### Films that contain hafnium: mean nearest-neighbour distance and surface energy

This entry covers 12 films that contain hafnium. Their mean nearest-neighbour distance and surface energy come from SevenNet-l3i5 calculations run in SevenNet.

| crystal | crystal structure | film | mean nearest-neighbour distance (Å) | surface energy (J/m²) |
|---|---|---|---|---|
| HfO2(001) | P2_1/c | 10.5 Å | 2.00 | 1.324 |
| ZrHfO4(100) | Pmmn | 3.6 Å | 2.01 | 0.811 |
| HfTi2CN2(10-10) | P-3m1 | 10.7 Å | 2.07 | 2.514 |
| Sr2ZrHfO6(100) | I4/m | 5.8 Å | 2.11 | 0.943 |
| HfW5N6(10-10) | P-31m | 4.3 Å | 2.11 | 1.934 |
| Hf2CN(100) | C2/m | 4.9 Å | 2.20 | 2.985 |
| ZrHfCN(11-20) | P3m1 | 9.6 Å | 2.20 | 2.210 |
| HfNbC2(010) | Pmmn | 9.1 Å | 2.21 | 1.832 |
| Hf3CN2(001) | Immm | 14.5 Å | 2.23 | 1.904 |
| Ba2HfO4(001) | I4/mmm | 20.3 Å | 2.28 | 0.465 |
| Hf3Co2Ge3(001) | Cmcm | 19.7 Å | 2.49 | 1.360 |
| Zr2HfAl3Ni3(010) | Amm2 | 17.7 Å | 2.55 | 1.697 |

Of all the crystals listed, Hf2CN(100) comes out with the highest surface energy (2.985 J/m²), while Ba2HfO4(001) has the lowest (0.465 J/m²). In this table, the surface energy and the mean nearest-neighbour distance show no clear relation. Splitting the table helps here: 4 crystals contain oxygen, with a mean surface energy of 0.886 J/m², against 2.054 J/m² for the others.